This table collects our PBE results for the formation energy, elastic constant C13, transverse speed of sound and elastic constant C33 of 6 crystals of three elements. We run all calculations in SIESTA.

```
crystal,structure,formation energy (eV/atom),C13 (GPa),transverse speed of sound (km/s),C33 (GPa)
ZnCuSe2,R3m,-0.2905,39,1.8,90
HfTiC2,P4/mmm,-0.9127,107,4.4,508
GaAlN2,P-4m2,-1.0520,136,4.8,256
Li2NiH4,I4/mmm,-0.2741,3,2.6,76
NaSnP,P6_3mc,-0.3229,14,2.2,39
NaZnP,P4/nmm,-0.4443,24,2.8,81
```

The transverse speed of sound tends to fall as the formation energy rises: where the formation energy is higher, the transverse speed of sound is mostly lower. Li2NiH4 and ZnCuSe2 go against this tendency: Li2NiH4 has the higher formation energy (−0.2741 eV/atom against −0.2905 eV/atom), yet its transverse speed of sound is higher, 2.6 km/s against 1.8 km/s. Of all entries, Li2NiH4 shows the highest formation energy (−0.2741 eV/atom) and GaAlN2 the lowest formation energy (−1.0520 eV/atom).